Calculated band gap and mean nearest-neighbour distance of films with (100) faces that contain indium

The values in this table come from PBEsol calculations in GPAW and cover the band gap and mean nearest-neighbour distance of 13 films with (100) faces that contain indium.

```
crystal          crystal structure                     film  band gap (eV)  mean nearest-neighbour distance (Å)
In2CuPS2(100)                I-4m2                    4.0 Å            0.8                                 2.36
GaInS3(100)                   C2/m                    8.0 Å            1.5                                 2.37
AlIn2P3(100)                 I-4m2                    4.1 Å            1.7                                 2.40
Ga4InAs5(100)                  I-4                    9.1 Å            0.8                                 2.52
MgMn2InGe2(100)                  –   8 Å, In at the surface            0.0                                 2.55
Ga4In(100)                  P4/nbm                    5.7 Å            0.0                                 2.67
InPd3(100)                       –   8 Å, In at the surface            0.0                                 2.73
In5Bi3P2(100)                    –   12 Å, P at the surface            0.0                                 2.80
Al2InAg3(100)                    –   7 Å, Al at the surface            0.0                                 2.82
In5Bi3As2(100)                   –  12 Å, As at the surface            0.0                                 2.87
InAg(100)                     C2/m                   11.9 Å            0.0                                 2.90
GaIn4Te5(100)                 C2/m                   12.4 Å            0.0                                 2.94
In5Bi3Sb2(100)                   –  12 Å, Sb at the surface            0.0                                 3.02
```

In2CuPS2(100) marks the lower end of the mean nearest-neighbour distance values with 2.36 Å, and In5Bi3Sb2(100) the upper end with 3.02 Å. In general, the band gap falls as the mean nearest-neighbour distance rises, although not in every case. The tendency does not hold between AlIn2P3(100) and In2CuPS2(100): the mean nearest-neighbour distance is 2.40 Å for AlIn2P3(100) and 2.36 Å for In2CuPS2(100), but the band gap is 1.7 eV for AlIn2P3(100) and 0.8 eV for In2CuPS2(100), so AlIn2P3(100) has the larger band gap. In2CuPS2(100) and GaInS3(100) have nearly the same mean nearest-neighbour distance (2.36 Å and 2.37 Å) but clearly different values of the band gap (0.8 eV and 1.5 eV).